Below are the surface energy, density of states near the Fermi level and work function of 15 films with (100) faces that contain tungsten. All values were calculated with PBE using Quantum ESPRESSO 7.5.

```
crystal	crystal structure	film	surface energy (J/m²)	DOS within 0.2 eV of the Fermi level (states/eV per atom)	work function (eV)
Ta2WMo2(100)	C2/m	6.5 Å	3.085	1.234	4.029
TaW(100)	P2/m	9.4 Å	3.161	0.833	3.871
WGe2(100)	I4/mmm	6.7 Å	1.921	0.756	4.755
TiW(100)	P2_1/m	10.9 Å	2.439	1.278	3.572
TiW4(100)	C2/m	12.9 Å	3.372	0.704	4.439
VWC(100)	Pmn2_1	5.9 Å	3.477	0.904	4.209
VWN2(100)	Imm2	4.2 Å	2.761	0.921	4.111
HfWO4(100)	Cmmm	10.2 Å	0.953	0.461	4.708
WP2(100)	C2/m	7.4 Å	1.536	0.538	4.719
WMo(100)	Cmmm	4.8 Å	3.808	2.001	4.099
TiW2(100)	C2/m	7.8 Å	2.913	1.170	3.686
RuWO4(100)	Cmmm	13.6 Å	1.226	0.625	5.625
TaWSi2Ge2(100)	C2/m	8.2 Å	1.668	0.684	4.324
ReW4(100)	C2/m	19.4 Å	3.503	0.770	4.343
W2Mo(100)	C2/m	14.3 Å	3.637	0.793	4.040
```

Crystals with a larger work function mostly have a lower density of states near the Fermi level. WMo(100) and TaW(100) go against this tendency. The work function of WMo(100) is larger (4.099 eV against 3.871 eV), but its density of states near the Fermi level is higher (2.001 states/eV per atom against 0.833 states/eV per atom). A mean density of states near the Fermi level of 1.343 states/eV per atom is found for the 3 crystals that contain molybdenum, against 0.804 states/eV per atom for the others. Density of states near the Fermi level ranges from 0.461 states/eV per atom for HfWO4(100) to 2.001 states/eV per atom for WMo(100).